Computed band gap, lattice parameter b and volume per atom for crystals of space group Imma that contain indium

Using r2SCAN in the unnamed code, we calculated the band gap, lattice parameter b and volume per atom of 9 crystals of space group Imma that contain indium, and the results are collected in the table below. The mean atomic mass in the table is not a calculated result, but follows directly from each formula.

| crystal | mean atomic mass (u) | band gap (eV) | b (Å) | volume per atom (Å³) |
|---|---|---|---|---|
| LaIn2 | 123 | 0.0 | 7.73 | 28.462 |
| BaIn2 | 122 | 0.0 | 8.61 | 32.611 |
| InRuPb | 141 | 0.0 | 6.59 | 22.525 |
| InAg | 111 | 0.0 | 8.35 | 20.980 |
| ScInN2 | 47 | 1.2 | 9.14 | 12.025 |
| GaInCdO4 | 52 | 1.7 | 6.41 | 12.602 |
| In2SiGeO7 | 40 | 2.3 | 6.86 | 10.018 |
| ZnAlInO4 | 39 | 2.8 | 6.12 | 11.060 |
| MgGaInO4 | 39 | 2.9 | 6.19 | 11.573 |

For lattice parameter b, ScInN2 sits at the upper end of the table with 9.14 Å and ZnAlInO4 at the lower end with 6.12 Å. A larger lattice parameter b tends to go with a smaller band gap in this table. One pair that breaks the pattern is ScInN2 and LaIn2. Although ScInN2 has a larger lattice parameter b (9.14 Å, compared with 7.73 Å for LaIn2), its band gap is larger (1.2 eV, compared with 0.0 eV). Averaged over the 4 crystals that contain oxygen, the lattice parameter b is 6.40 Å. For the others, it is 8.08 Å.